Listed are 7 crystals that contain oxygen with their effective electron mass and band gap, as calculated with r2SCAN in VASP. All structures are those obtained by prior relaxation with PBE. Mean atomic mass is fixed by the formula and needs no calculation.

\begin{tabular}{lrrr}
\hline
crystal & electron mass (mₑ) & mean atomic mass (u) & band gap (eV) \\
\hline
SnSiO4 (I4\_1md) & 0.28 & 35.1 & 2.84 \\
MgHfO3 (I4/mcm) & 0.35 & 50.2 & 2.75 \\
BaSrZrHfO6 (Pmmm) & 0.52 & 59.1 & 3.92 \\
Si2SnO6 (C2) & 0.60 & 30.1 & 3.81 \\
Hf2GeO6 (C222) & 0.63 & 58.4 & 4.78 \\
Al3AsP2O12 (C2) & 0.82 & 22.8 & 5.08 \\
BaTi2O5 (C2/m) & 0.90 & 39.1 & 2.24 \\
\hline
\end{tabular}

The band gap of these crystals shows no clear dependence on their effective electron mass. Al3AsP2O12 has the largest band gap in the table, at 5.08 eV, and BaTi2O5 the smallest, at 2.24 eV.